## Crystals that contain germanium and their calculated minimum direct gaps

Calculations with GPAW 26.7.0 with local orbitals at the PBEsol level yielded the minimum direct gaps reported below for 15 crystals that contain germanium. The mean atomic mass requires no calculation, as it is fixed by the chemical formula.

```
crystal        structure  minimum direct gap (eV)  mean atomic mass (u)
SiGeO4             F-43m                     4.29                    27
ZrGe2O6             C222                     4.06                    37
Hf2SiGeO8          I-4m2                     4.76                    49
Sc2GeTe2Se2         Imm2                     0.25                    82
GeS                  R3m                     0.25                    52
ZnGeN2            P2_1/c                     1.64                    42
HfSi2Ge4SnO16       C2/m                     1.92                    37
ZnGeN2            Pna2_1                     1.87                    42
GeTeO4              Cmmm                     1.57                    44
GeSnSe4              I-4                     1.19                    85
MgGeO3               R-3                     3.97                    29
SiGeO4                Pc                     4.41                    27
Si3GeC2               C2                     0.39                    30
GeSnTe2               Cm                     0.24                   112
Si5Ge3              P3m1                     0.55                    45
```

The minimum direct gap tends to decrease as the mean atomic mass increases, so that crystals whose mean atomic mass is higher mostly show a smaller minimum direct gap. Not all pairs follow the trend. For Hf2SiGeO8, the mean atomic mass is higher than for Si3GeC2 (49 u against 30 u), while the minimum direct gap of Hf2SiGeO8 (4.76 eV) is larger than that of Si3GeC2 (0.39 eV).